Below are calculated gap between filled and empty levels, maximum shift of a host atom and outward shift of the neighbours for 15 point defects in crystals that contain titanium. The values come from PBE calculations run in VASP.

| crystal | crystal structure | defect | gap between filled and empty levels (eV) | max. shift of a host atom (Å) | mean outward shift of neighbours (Å) |
|---|---|---|---|---|---|
| Mg2TiSiO6 | R3 | Ti vacancy, cell of 39 atoms | 0.000 | 0.3 | 0.188 |
| TiSiC2 | P6_3mc | Ti vacancy, cell of 31 atoms | 0.000 | 0.2 | 0.100 |
| Hf2TiVO8 | Pm | V-on-Hf antisite (site 2 of 2), cell of 24 atoms | 0.318 | 0.2 | -0.114 |
| ZrHf2TiO8 | Pmm2 | Zr-on-Hf antisite (site 1 of 2), cell of 24 atoms | 3.330 | 0.0 | 0.015 |
| ZrHfTi2O8 | I-4m2 | O vacancy (site 2 of 2), cell of 35 atoms | 0.612 | 0.2 | -0.018 |
| TiZn | CsCl type | Ti vacancy, cell of 31 atoms | 0.000 | 0.2 | -0.175 |
| ZrTi2Pb3O9 | P4mm | O vacancy (site 1 of 6), cell of 29 atoms | 0.664 | 0.2 | 0.011 |
| Sr2TiO4 | Fmmm | Ti vacancy, −2% biaxial strain in the (110) plane, cell of 34 atoms | 0.000 | 0.2 | 0.122 |
| NaTiSi2O6 | C2/c | O vacancy (site 2 of 3), cell of 39 atoms | 0.256 | 0.2 | -0.213 |
| Ti2NiPtSi2 | Pmc2_1 | Si vacancy (site 2 of 2), cell of 23 atoms | 0.000 | 0.2 | -0.061 |
| TiTaGaO6 | P4_2nm | Ga-on-Ti antisite, cell of 36 atoms | 0.000 | 0.1 | 0.034 |
| ZrTiO4 | I-4m2 | Ti-on-Zr antisite, +1.6% biaxial strain in the (001) plane, cell of 30 atoms | 2.322 | 0.1 | -0.107 |
| HfTiO4 | Pmn2_1 | Hf vacancy, cell of 23 atoms | 0.278 | 0.9 | 0.344 |
| Y2Ti2O7 | Fd-3m | O vacancy (next to 4 Y), cell of 43 atoms | 0.240 | 0.1 | -0.010 |
| HfTiPb2O6 | Pmm2 | O vacancy (next to 2 Ti), cell of 29 atoms | 0.873 | 0.3 | 0.209 |

In this set, knowing the gap between filled and empty levels gives no useful indication of the maximum shift of a host atom. Splitting the table into the 4 crystals that contain zirconium and the rest gives mean gaps between filled and empty levels of 1.732 eV and 0.179 eV.